**Computed mean nearest-neighbour distance, surface energy and band gap for films with (100) faces that contain arsenic**

Here are the mean nearest-neighbour distance, surface energy and band gap of 10 films with (100) faces that contain arsenic. None of these values is taken from experiment: each comes from my own PBE calculation in GPAW 26.7.0.

| crystal | crystal structure | film | mean nearest-neighbour distance (Å) | surface energy (J/m²) | band gap (eV) |
|---|---|---|---|---|---|
| Al2Ga3As5(100) | Imm2 | 4.1 Å | 2.43 | 0.500 | 1.8 |
| AlGa2As3(100) | I-4m2 | 4.1 Å | 2.43 | 0.490 | 1.6 |
| Al2GaSbAs2(100) | I-4m2 | 4.2 Å | 2.47 | 0.476 | 1.2 |
| AlGaInAs3(100) | Imm2 | 8.3 Å | 2.51 | 0.555 | 1.1 |
| AlGa2SbAs2(100) | I-4m2 | 8.4 Å | 2.51 | 0.542 | 0.8 |
| MoAs(100) | Pnma | 9.1 Å | 2.55 | 2.000 | 0.0 |
| NbAsP(100) | C2/m | 12.1 Å | 2.57 | 1.463 | 0.0 |
| NbAs(100) | I4_1md | 5.2 Å | 2.58 | 2.275 | 0.0 |
| GaIn2SbAs2(100) | Imm2 | 8.8 Å | 2.59 | 0.435 | 0.9 |
| Sr2LaTaAs4(100) | C2/m | 14.3 Å | 2.80 | 1.068 | 0.0 |

The band gap and the mean nearest-neighbour distance tend to move in opposite directions: where the band gap is larger, the mean nearest-neighbour distance is mostly smaller. The tendency does not hold for GaIn2SbAs2(100) and MoAs(100): although the band gap of GaIn2SbAs2(100) (0.9 eV) is larger than that of MoAs(100) (0.0 eV), the mean nearest-neighbour distance of GaIn2SbAs2(100) (2.59 Å) is larger than that of MoAs(100) (2.55 Å). Of the crystals in the table, 6 contain gallium. Their mean band gap is 1.2 eV, against 0.0 eV for the remaining ones.